## Calculated density of states near the Fermi level, maximum atomic spin moment and mean nearest-neighbour distance for films with (100) faces

This page collects 9 films with (100) faces together with their density of states near the Fermi level, maximum atomic spin moment and mean nearest-neighbour distance, which we calculated with PBE using Quantum ESPRESSO.

| crystal | crystal structure | film | DOS within 0.2 eV of the Fermi level (states/eV per atom) | max. spin moment of an atom (μB) | mean nearest-neighbour distance (Å) |
|---|---|---|---|---|---|
| CoRuSi2(100) | P2_1 | 9.2 Å | 0.500 | 0.00 | 2.316 |
| FeCoB2(100) | Pmn2_1 | 7.5 Å | 0.607 | 1.97 | 1.931 |
| FePt2Mo(100) | – | 9 Å, Fe at the surface | 1.028 | 3.01 | 2.663 |
| FePd3(100) | Pmmn | 8.9 Å | 0.839 | 3.37 | 2.662 |
| MnGaNi2(100) | I4/mmm | 3.8 Å | 0.590 | 3.84 | 2.443 |
| VMnO4(100) | Cmmm | 12.7 Å | 0.327 | 2.69 | 1.841 |
| Ti3Nb3S2O10(100) | – | 10 Å, S at the surface | 0.452 | 0.50 | 2.021 |
| MnO2(100) | rutile | 11.1 Å | 0.244 | 2.47 | 1.864 |
| TiNbO4(100) | I-4m2 | 3.9 Å | 0.435 | 0.00 | 1.884 |

The highest density of states near the Fermi level in the table belongs to FePt2Mo(100) (1.028 states/eV per atom), and the lowest to MnO2(100) (0.244 states/eV per atom). The mean nearest-neighbour distance and the density of states near the Fermi level broadly move together here, with a larger mean nearest-neighbour distance typically paired with a higher density of states near the Fermi level.

The tendency does not hold for CoRuSi2(100) and FeCoB2(100). Although the mean nearest-neighbour distance of CoRuSi2(100) is larger (2.316 Å against 1.931 Å), its density of states near the Fermi level is lower than that of FeCoB2(100) (0.500 states/eV per atom against 0.607 states/eV per atom). Averaged over the 3 crystals that contain iron, the density of states near the Fermi level is 0.825 states/eV per atom, compared with 0.425 states/eV per atom for the rest.